Below are 6 point defects in crystals that contain bromine with their gap between filled and empty levels and defect formation energy. All values were calculated with LDA in CP2K 2026.2.

```
crystal    crystal structure                                             defect  gap between filled and empty levels (eV)  defect formation energy (eV)
CsPb2Br5              I4/mcm                       Cs vacancy, cell of 31 atoms                                      0.00                          5.24
Ti2BrN2Cl                R3m                 N-on-Cl antisite, cell of 24 atoms                                      0.05                          5.17
Hg3Te2Br2              I2_13                       Br vacancy, cell of 27 atoms                                      0.00                          2.31
Sn2I3Br                 P3m1         Sn vacancy (next to 6 I), cell of 23 atoms                                      0.00                          2.19
MoTe4Br                    –  Te vacancy (site 1 of 4), sheet, cell of 35 atoms                                      0.69                          1.86
BiBrO                 P4/nmm                   O interstitial, cell of 25 atoms                                      1.92                          0.78
```

If you compare two crystals, the one with the higher defect formation energy usually has the smaller gap between filled and empty levels. Take the N-on-Cl antisite in Ti2BrN2Cl and the Sn vacancy in Sn2I3Br, which do not fit: the defect formation energy of the N-on-Cl antisite in Ti2BrN2Cl is higher (5.17 eV, against 2.19 eV for the Sn vacancy in Sn2I3Br), whilst its gap between filled and empty levels is larger (0.05 eV, against 0.00 eV). The defects are all neutral, and their energies refer to atoms exchanged with the pure elements.